The table lists the defect formation energy and gap between filled and empty levels of 7 point defects in crystals that contain germanium. All values were calculated with PBE in SIESTA 5.4.2.

| crystal | crystal structure | defect | defect formation energy (eV) | gap between filled and empty levels (eV) |
|---|---|---|---|---|
| Si3Ge3N8 | R-3m | Li interstitial, cell of 29 atoms | 2.720 | 0.00 |
| Si2Ge3Sn | Imm2 | Si-on-Sn antisite, cell of 30 atoms | -0.344 | 0.18 |
| Ru4Si3Ge | R3 | Ru vacancy (next to 1 Ge, 6 Ru and 6 Si), cell of 31 atoms | 1.484 | 0.00 |
| Si3Ge2 | Imm2 | Si vacancy (site 3 of 6), cell of 29 atoms | 3.000 | 0.00 |
| SiGeSnN4 | P2_1/m | Ge-on-Sn antisite, cell of 28 atoms | -1.055 | 1.53 |
| GeSeS | – | Se-on-S antisite, sheet, cell of 48 atoms | 0.109 | 0.17 |
| GeO2 | P4_2/mnm | O vacancy, −2% biaxial strain in the (001) plane, cell of 23 atoms | 1.984 | 1.14 |

As a rule, the gap between filled and empty levels is smaller in the crystals whose defect formation energy is higher. The rule is not strict. The O vacancy in GeO2 has a higher defect formation energy than the Se-on-S antisite in GeSeS (1.984 eV against 0.109 eV). Yet its gap between filled and empty levels is larger: 1.14 eV against 0.17 eV.

The energies below are for neutral defects, with atoms exchanged with the pure elements.